Calculated band gap, mean nearest-neighbour distance and maximum atomic spin moment of crystals that contain sodium

For 11 crystals that contain sodium, the table gives the band gap, mean nearest-neighbour distance and maximum atomic spin moment. These are calculated values, obtained with PBE in VASP.

```
crystal             band gap (eV)  mean nearest-neighbour distance (Å)  max. spin moment of an atom (μB)
NaLiV4O8 (F-43m)             0.00                               1.9831                             1.370
NaTi4BiO8 (R3m)              0.00                               2.0122                             0.514
NaMn7O7F (P3m1)              0.00                               2.0809                             4.468
NaCoF3 (Cmcm)                0.00                               2.1092                             2.676
Na2CoSnO4 (C2/m)             0.34                               2.1889                             2.569
Cs2NaCrF6 (Fm-3m)            2.23                               2.2416                             2.809
Na2Ti3Cl8 (R-3m)             0.00                               2.5795                             1.570
Na2CoNiAs2 (P-4m2)           0.00                               2.5893                             1.120
Na2MnZnP2 (P-4m2)            0.78                               2.6454                             3.592
NaCrSe2 (C2/m)               0.70                               2.6741                             2.899
Na6MnCl8 (Fm-3m)             2.55                               2.7080                             4.460
```

Of all entries, Na6MnCl8 has the largest mean nearest-neighbour distance (2.7080 Å) and NaLiV4O8 has the smallest mean nearest-neighbour distance (1.9831 Å). As a rough rule in this set, the larger the band gap, the larger the mean nearest-neighbour distance, with some pairs breaking the pattern. A case that breaks the pattern is Na2CoSnO4. Its band gap of 0.34 eV is larger than the 0.00 eV of Na2CoNiAs2, and yet its mean nearest-neighbour distance, at 2.1889 Å, is smaller than the 2.5893 Å of Na2CoNiAs2.